## Crystals that contain silicon and their calculated minimum optical phonon frequency, longitudinal speed of sound and Young's modulus

Listed below are the calculated minimum optical phonon frequency, longitudinal speed of sound and Young's modulus of 10 crystals that contain silicon. The calculations were done with SevenNet-0 in SevenNet.

| crystal | min. optical phonon at Γ (cm⁻¹) | longitudinal speed of sound (km/s) | Young's modulus (GPa) |
|---|---|---|---|
| SiGe9 (R3m) | 33 | 3.806 | 43 |
| CaCuSi (P-62m) | 83 | 5.413 | 78 |
| ZrSi3Ge2N8 (C2) | 111 | 7.571 | 191 |
| ZrTaSiC (R3m) | 129 | 5.474 | 178 |
| VNiRu2Si2 (Pmc2_1) | 43 | 5.628 | 121 |
| Sc2SiGe (Amm2) | 70 | 5.688 | 79 |
| Co3IrSi4 (R3) | 119 | 5.908 | 189 |
| VMo3Si4Ge4 (Imm2) | 94 | 5.942 | 153 |
| Si3PbC4 (R3m) | 45 | 6.439 | 165 |
| CuAgSi4Sb6 (Cm) | 39 | 3.620 | 28 |

Looking down the table, one sees that the minimum optical phonon frequency mostly follows the Young's modulus: crystals with a higher Young's modulus usually have a higher minimum optical phonon frequency. ZrSi3Ge2N8 is an exception to this trend: its Young's modulus is higher than that of ZrTaSiC (191 GPa against 178 GPa), yet its minimum optical phonon frequency is lower (111 cm⁻¹ against 129 cm⁻¹). Among the crystals in the table, ZrTaSiC has the highest minimum optical phonon frequency (129 cm⁻¹) and SiGe9 has the lowest minimum optical phonon frequency (33 cm⁻¹).